**Summary of surface energy and mean nearest-neighbour distance across films with (0001) faces**

Below are surface energy and mean nearest-neighbour distance of 13 films with (0001) faces. All values come from MEAM calculations run in LAMMPS.

```
crystal         crystal structure    film  surface energy (J/m²)  mean nearest-neighbour distance (Å)
Pb(0001)                      hcp   8.9 Å                  0.356                               3.4335
Li(0001)                      hcp  20.0 Å                  0.369                               3.0635
Ag(0001)                     R-3m   7.0 Å                  0.824                               2.8419
Pd(0001)                 P6_3/mmc  15.8 Å                  1.395                               2.7410
Rh(0001)                      hcp   8.8 Å                  2.529                               2.6818
FeCo2(0001)             CdI2 type   6.2 Å                  1.960                               2.5075
Ni(0001)                      hcp   6.1 Å                  1.599                               2.4865
Cu(0001)                      hcp   4.1 Å                  1.134                               2.4706
CoNi2(0001)             CdI2 type  12.0 Å                  1.579                               2.4631
Co(0001)                 P6_3/mmc   9.9 Å                  2.098                               2.4624
Fe2Ni(0001)             CdI2 type   9.7 Å                  2.294                               2.4021
MnFe2(0001)             CdI2 type   4.9 Å                  2.033                               2.3987
Fe4CoNi2(0001)               R-3m   5.7 Å                  2.291                               2.3811
```

Rh(0001) has the highest surface energy (2.529 J/m²), Pb(0001) the lowest (0.356 J/m²). Crystals with a higher surface energy mostly have a smaller mean nearest-neighbour distance. The comparison between Rh(0001) and CoNi2(0001) breaks the pattern. The surface energy is 2.529 J/m² for Rh(0001) and 1.579 J/m² for CoNi2(0001), but the mean nearest-neighbour distance of Rh(0001), 2.6818 Å, is larger than the 2.4631 Å found for CoNi2(0001). FeCo2(0001) against Cu(0001) breaks the tendency too. The surface energy of FeCo2(0001) is higher (1.960 J/m² vs. 1.134 J/m²), but its mean nearest-neighbour distance, 2.5075 Å, is larger than the 2.4706 Å of Cu(0001). The 4 crystals that contain iron have a mean surface energy of 2.144 J/m². The others average 1.320 J/m².